Mean nearest-neighbour distance, surface energy and electron affinity across a set of films with (001) faces

Each row of the table is one of 9 films with (001) faces. The columns hold mean nearest-neighbour distance, surface energy and electron affinity. These were obtained from calculations with PBE in Quantum ESPRESSO 7.5.

| crystal | crystal structure | film | mean nearest-neighbour distance (Å) | surface energy (J/m²) | electron affinity (eV) |
|---|---|---|---|---|---|
| HfSnO4(001) | P2_1/c | 10.8 Å | 2.024 | 1.29 | 4.5 |
| TaNO(001) | C2/m | 12.9 Å | 1.947 | 1.06 | 4.3 |
| TiO2(001) | P4_2/mnm | 7.4 Å | 1.879 | 1.57 | 4.1 |
| CdSb(001) | Pbca | 13.1 Å | 2.828 | 0.24 | 4.0 |
| BaAg2SnS4(001) | I222 | 4.2 Å | 2.523 | 0.25 | 3.8 |
| CaMoO4(001) | I4_1/a | 5.8 Å | 1.873 | 0.35 | 3.8 |
| ScN(001) | rock salt | 4.5 Å | 2.132 | 1.17 | 2.8 |
| NaBr(001) | rock salt | 12.1 Å | 2.984 | 0.12 | 2.2 |
| K3BrCl2(001) | Immm | 20.7 Å | 3.172 | 0.27 | 1.4 |

Crystals with a higher surface energy mostly have a smaller mean nearest-neighbour distance. Compare HfSnO4(001) with CaMoO4(001). The surface energy is 1.29 J/m² for HfSnO4(001) and 0.35 J/m² for CaMoO4(001), so it is higher for HfSnO4(001). The mean nearest-neighbour distance is 2.024 Å for HfSnO4(001) and 1.873 Å for CaMoO4(001), which is larger for HfSnO4(001). Another exception is K3BrCl2(001) compared with CdSb(001). K3BrCl2(001) has the higher surface energy, at 0.27 J/m² against 0.24 J/m². Its mean nearest-neighbour distance is nonetheless larger, at 3.172 Å against 2.828 Å. For K3BrCl2(001), the mean nearest-neighbour distance is 3.172 Å. No other crystal in the table reaches this value. At the other end, CaMoO4(001) has the smallest mean nearest-neighbour distance, 1.873 Å.